For 11 crystals of space group Fm-3m that contain oxygen, we calculated density, lattice parameter a and minimum optical phonon frequency with SevenNet-l3i5 as implemented in SevenNet, and the results are collected below.

| crystal | density (g/cm³) | a (Å) | min. optical phonon at Γ (cm⁻¹) |
|---|---|---|---|
| TaPb2AsO6 | 9.03 | 8.261 | −177.19 |
| YNbPb2O6 | 7.57 | 8.470 | −193.35 |
| TiTaGe2O6 | 6.30 | 7.915 | −201.84 |
| AlSn2BiO6 | 7.20 | 8.068 | −219.59 |
| Ca2FeTeO6 | 4.64 | 8.016 | −232.59 |
| LaNbSn2O6 | 5.77 | 8.666 | −234.82 |
| GeAsO3 | 5.52 | 7.778 | −279.76 |
| ZrHfZn2O6 | 5.95 | 8.216 | −284.88 |
| MgGe2TeO6 | 5.49 | 7.807 | −289.84 |
| Lu2TiAlO6 | 8.12 | 7.525 | −322.70 |
| Lu2TiCoO6 | 8.38 | 7.595 | −365.49 |

Looking at the minimum optical phonon frequency, TaPb2AsO6 sits at the top with −177.19 cm⁻¹, while Lu2TiCoO6 is at the bottom with −365.49 cm⁻¹. The minimum optical phonon frequency and the lattice parameter a tend to go up together: where the minimum optical phonon frequency is higher, the lattice parameter a is mostly larger as well.

The tendency does not hold for TiTaGe2O6 and LaNbSn2O6. The minimum optical phonon frequency is −201.84 cm⁻¹ for TiTaGe2O6 and −234.82 cm⁻¹ for LaNbSn2O6, while the lattice parameter a is 7.915 Å and 8.666 Å respectively, so the lattice parameter a of TiTaGe2O6 is smaller. A mean minimum optical phonon frequency of −296.68 cm⁻¹ holds for the 3 crystals that contain titanium, while the rest average −239.00 cm⁻¹.

The phonon table uses a common convention, where imaginary frequencies are written with a minus sign. Such a frequency means the structure cannot stay stable in this form.